For 10 crystals of space group Cmmm that contain aluminium, the band gaps listed here come from calculations with HSE06, carried out in VASP 6.6.1. The structures themselves were not optimized in this step but had already been relaxed with PBEsol. The mean atomic mass shown alongside follows from the formula alone and is not a calculated result.

| crystal | band gap (eV) | mean atomic mass (u) |
|---|---|---|
| RbKAl2F8 | 9.4 | 27.54 |
| KAl2TlF8 | 6.4 | 37.45 |
| KAl2TlCl8 | 5.1 | 48.42 |
| TaAlO4 | 3.4 | 45.32 |
| KAl2TlH8 | 2.1 | 25.46 |
| Sc4Al2GaInN8 | 2.0 | 33.15 |
| Sc4AlGaN6 | 1.4 | 30.05 |
| Sc3AlN4 | 1.3 | 27.23 |
| BaSrAl8 | 0.0 | 44.08 |
| La3Al2RuO9 | 0.0 | 47.72 |

Knowing the mean atomic mass of a crystal here says little about its band gap, as the two do not follow each other in any clear way. With a mean atomic mass of 27.54 u for RbKAl2F8 and 27.23 u for Sc3AlN4, the two crystals are nearly matched, but their band gap is not, at 9.4 eV and 1.3 eV.